Calculated values of volume per atom, effective hole mass and effective electron mass for crystals that contain tellurium

Calculations with r2SCAN in VASP 6.6.1 gave the volume per atom, effective hole mass and effective electron mass of 10 crystals that contain tellurium, which are listed in the table.

| crystal | structure | volume per atom (Å³) | hole mass (mₑ) | electron mass (mₑ) |
|---|---|---|---|---|
| Be7HgTe8 | Pm | 24.2 | 0.3 | 0.267 |
| In6Te2SeS12 | I4/m | 26.0 | 1.8 | 0.317 |
| Mg4TeSe3 | P3m1 | 27.9 | 0.5 | 0.218 |
| TlAgTe | Pnma | 28.5 | 0.6 | 0.208 |
| Cd3TeSeS | Imm2 | 29.7 | 0.2 | 0.102 |
| Sn4Te2SeS | Pm | 30.5 | 0.3 | 0.180 |
| GaIn3Te4 | I422 | 32.2 | 0.4 | 0.171 |
| Mg2Zn3Cd2HgTe8 | Cm | 32.3 | 0.3 | 0.120 |
| AlIn3Te4 | Cmcm | 33.2 | 0.4 | 0.620 |
| Mg3Hg3Te5Se | P3m1 | 33.4 | 0.2 | 0.074 |

The largest effective electron mass in the table belonged to AlIn3Te4 (0.620 mₑ), the smallest to Mg3Hg3Te5Se (0.074 mₑ). Where the effective hole mass was larger, the effective electron mass was usually larger too. Against this, TlAgTe had a larger effective hole mass than AlIn3Te4 (0.6 mₑ and 0.4 mₑ), while its effective electron mass was smaller (0.208 mₑ and 0.620 mₑ).